Computed formation energy and density of crystals of space group Pm

For 10 crystals of space group Pm, I calculated the formation energy and density with optB88-vdW, using SIESTA 5.4.2. The values are collected below.

```json
[
  {"crystal": "NiPdPt2Ge4", "formation energy (eV/atom)": -0.34, "density (g/cm³)": 10.7},
  {"crystal": "Pd3IrSi3Ge", "formation energy (eV/atom)": -0.44, "density (g/cm³)": 8.9},
  {"crystal": "Re4Se3S5", "formation energy (eV/atom)": -0.42, "density (g/cm³)": 8.2},
  {"crystal": "Bi4Te3Se2S", "formation energy (eV/atom)": -0.34, "density (g/cm³)": 7.3},
  {"crystal": "Zn2CdCuO4", "formation energy (eV/atom)": -1.36, "density (g/cm³)": 6.0},
  {"crystal": "ZrTiSe6", "formation energy (eV/atom)": -1.00, "density (g/cm³)": 5.3},
  {"crystal": "ZrTiSe3S3", "formation energy (eV/atom)": -1.18, "density (g/cm³)": 4.4},
  {"crystal": "Zr4Se3S5", "formation energy (eV/atom)": -1.55, "density (g/cm³)": 4.4},
  {"crystal": "Ti2I3Cl3", "formation energy (eV/atom)": -1.66, "density (g/cm³)": 4.0},
  {"crystal": "ZrTiS6", "formation energy (eV/atom)": -1.39, "density (g/cm³)": 3.4}
]
```

There is a general tendency for the formation energy to be higher in crystals whose density is higher, with some departures. One departure from the trend: Pd3IrSi3Ge has a higher density than Bi4Te3Se2S (8.9 g/cm³ versus 7.3 g/cm³), while its formation energy is lower (−0.44 eV/atom versus −0.34 eV/atom). Of the crystals listed, 4 contain titanium. Their mean density is 4.3 g/cm³, while the others have a mean of 7.6 g/cm³.

Whether each of these crystals can be synthesised is not something these calculations reveal, and some of them exist only on paper.